**Table of electron affinity, band gap and mean nearest-neighbour distance for films with (110) faces**

PBE calculations in VASP supplied the electron affinity, band gap and mean nearest-neighbour distance of the 7 films with (110) faces in the following table.

| crystal | crystal structure | film | electron affinity (eV) | band gap (eV) | mean nearest-neighbour distance (Å) |
|---|---|---|---|---|---|
| BN(110) | zinc blende | 11.5 Å | 4.19 | 2.477 | 1.535 |
| Zr2Sn3O10(110) | – | 7 Å, Zr at the surface | 4.03 | 1.860 | 2.011 |
| BSb(110) | zinc blende | 3.7 Å | 4.09 | 0.745 | 2.204 |
| AlP(110) | zinc blende | 11.7 Å | 4.44 | 1.276 | 2.356 |
| In2Se3(110) | Imm2 | 3.9 Å | 4.05 | 1.686 | 2.544 |
| GaSb(110) | zinc blende | 8.8 Å | 4.02 | 0.507 | 2.680 |
| HgTe(110) | – | 7 Å, Te at the surface | 4.25 | 0.694 | 2.827 |

Sorting the table by band gap shows the mean nearest-neighbour distance decreasing for the most part. In2Se3(110) and BSb(110) do not fit the pattern. With 1.686 eV, In2Se3(110) has a larger band gap than BSb(110) with 0.745 eV, yet the mean nearest-neighbour distance of In2Se3(110) (2.544 Å) is larger than that of BSb(110) (2.204 Å). No crystal in the table exceeds BN(110) in band gap (2.477 eV), and none falls below GaSb(110) (0.507 eV).